Calculated values of formation energy and volume per atom are reported here for 9 crystals that contain phosphorus. They were obtained with CP2K 2026.2 at the PBEsol level.

| crystal | structure | formation energy (eV/atom) | volume per atom (Å³) |
|---|---|---|---|
| GaIn6As6P | R3m | -0.1842 | 27.6 |
| Al4InP5 | R3m | -0.5061 | 21.7 |
| MgIn4P4O | P-43m | 0.1067 | 20.7 |
| Li2Ta2P3Cl3 | Amm2 | -0.6523 | 18.0 |
| Hf4CoP | P4/mcc | -0.6774 | 17.5 |
| InBP2 | C2/m | -0.0444 | 16.7 |
| NbSiP | P4/nmm | -0.7926 | 15.0 |
| Ta2NbPN2 | Pm | -1.0113 | 13.1 |
| InPO4 | I4_1/amd | -1.9441 | 11.3 |

MgIn4P4O shows the highest formation energy of all entries, 0.1067 eV/atom. At the other end of the range lies InPO4, with -1.9441 eV/atom. As a rule, though not in every case, the volume per atom is larger for crystals whose formation energy is higher.

MgIn4P4O and GaIn6As6P depart from this trend: MgIn4P4O has the higher formation energy (0.1067 eV/atom against -0.1842 eV/atom), yet its volume per atom is smaller (20.7 Å³ against 27.6 Å³). A comparison of InBP2 with Al4InP5 gives a further counter-example. Despite its higher formation energy (-0.0444 eV/atom, against -0.5061 eV/atom for Al4InP5), InBP2 shows a volume per atom of 16.7 Å³, which is smaller than the value of 21.7 Å³ obtained for Al4InP5.